Calculations with CP2K at the LDA level have now been completed for 10 point defects in crystals that contain zinc, and the table gives their maximum atomic spin moment and maximum gap near the Fermi level. Relaxation of the structures had been done with r2SCAN before this step.

```
crystal,crystal structure,defect,max. spin moment of an atom (μB),max. gap near the Fermi level (eV)
ZnN2O6,Pa-3,"Zn vacancy, cell of 35 atoms",0.134,3.164
MgZnO2,R-3m,"Zn vacancy, cell of 27 atoms",0.173,2.756
ZnSiCl6,R-3,"Zn vacancy, cell of 31 atoms",0.149,2.362
Zn2SeS,R3m,"Zn vacancy (next to 3 S and 1 Se), cell of 27 atoms",0.000,1.555
ZnS,P6_3mc,"As-doped, cell of 48 atoms",0.640,1.302
Zn2Sn3O8,P6_3mc,"Zn vacancy (4-fold site), cell of 25 atoms",0.514,1.266
ZnSnO3,R32,"Zn vacancy, cell of 39 atoms",0.282,1.076
ZnAg2SiS4,Pc,"As-doped, cell of 32 atoms",0.481,0.982
ZnGeO3,R3c,"Cu-doped, cell of 40 atoms",0.612,0.835
MgZn3O4,Pmc2_1,6.25% N,0.700,0.774
```

For maximum gap near the Fermi level, the range runs from 0.774 eV for MgZn3O4 with 6.25% N up to 3.164 eV for the Zn vacancy in ZnN2O6. Crystals with a larger maximum gap near the Fermi level mostly have a smaller maximum atomic spin moment, though not in every case. The trend does not hold for As-doped ZnS and As-doped ZnAg2SiS4. Although As-doped ZnS has the larger maximum gap near the Fermi level (1.302 eV against 0.982 eV), its maximum atomic spin moment is larger: 0.640 μB against 0.481 μB. Another exception concerns the Zn vacancy in MgZnO2 and the Zn vacancy in Zn2SeS. With 2.756 eV against 1.555 eV, the Zn vacancy in MgZnO2 has the larger maximum gap near the Fermi level of the two, but its maximum atomic spin moment (0.173 μB) is larger than that of the Zn vacancy in Zn2SeS (0.000 μB).